### Density of states near the Fermi level and Fermi velocity of crystals of space group P4/mmm

For 12 crystals of space group P4/mmm I ran RPBE calculations in SIESTA 5.4.2 to get the density of states near the Fermi level and Fermi velocity. The values are in the table. Geometries: relaxed earlier with PBEsol, then kept fixed for these calculations. I took the mean atomic mass from the formula, not from the calculations.

| crystal | DOS within 0.2 eV of the Fermi level (states/eV per atom) | mean atomic mass (u) | mean Fermi velocity (×10⁵ m/s) |
|---|---|---|---|
| TaNbC2 | 0.3 | 74 | 8.737 |
| Al2CuRh | 0.3 | 55 | 7.130 |
| NbVCN | 0.6 | 42 | 5.266 |
| NiRuSi2 | 0.3 | 54 | 4.712 |
| Al2CoRu | 0.5 | 53 | 4.036 |
| NiRu | 1.3 | 80 | 3.883 |
| Ta2FeRu | 0.6 | 130 | 3.817 |
| Mn2CdSi | 0.6 | 63 | 3.765 |
| ScTa | 1.1 | 113 | 3.493 |
| Al2FeRu | 0.9 | 53 | 3.490 |
| Nb2FeRu | 0.8 | 86 | 3.297 |
| V2FeRu | 1.2 | 65 | 2.305 |

As a rough rule, a higher Fermi velocity comes with a lower density of states near the Fermi level in these crystals. NiRu and Nb2FeRu do not fit the trend: Fermi velocity 3.883 ×10⁵ m/s against 3.297 ×10⁵ m/s, yet density of states near the Fermi level 1.3 states/eV per atom against 0.8 states/eV per atom, so the density of states near the Fermi level of NiRu is higher. NbVCN and Al2CoRu likewise do not fit. I get a higher Fermi velocity for NbVCN (5.266 ×10⁵ m/s) than for Al2CoRu (4.036 ×10⁵ m/s), and still the density of states near the Fermi level of NbVCN (0.6 states/eV per atom) is higher than that of Al2CoRu (0.5 states/eV per atom).